## Volume per atom and elastic constant C44 computed for crystals that contain phosphorus

UPET 0.3.1 was used to calculate volume per atom and elastic constant C44 at the PET-MAD-S 1.6+D3(BJ) level for 9 crystals that contain phosphorus, and the table reports the values obtained.

| crystal | volume per atom (Å³) | C44 (GPa) |
|---|---|---|
| TaRuP (half-Heusler) | 16.457 | 90 |
| AlGa2P3 (I-4m2) | 20.037 | 64 |
| Al2InP3 (I-4m2) | 21.828 | 54 |
| Al4GaAsP4 (R3m) | 20.631 | 41 |
| BaZnPF (P4/nmm) | 19.942 | 41 |
| ZnAlPS (R3m) | 19.731 | 37 |
| In3CuP2Te2 (P-4m2) | 27.418 | 34 |
| AlPSe2S2 (P-4) | 25.820 | 11 |
| CsK2P (Heusler) | 32.388 | 10 |

Of all entries, TaRuP has the highest elastic constant C44, 90 GPa, and CsK2P the lowest, 10 GPa. A larger volume per atom is mostly accompanied by a lower elastic constant C44. The tendency does not hold for Al2InP3 compared with ZnAlPS. Although the volume per atom of Al2InP3 is larger (21.828 Å³ against 19.731 Å³), its elastic constant C44, 54 GPa, is higher than the 37 GPa of ZnAlPS.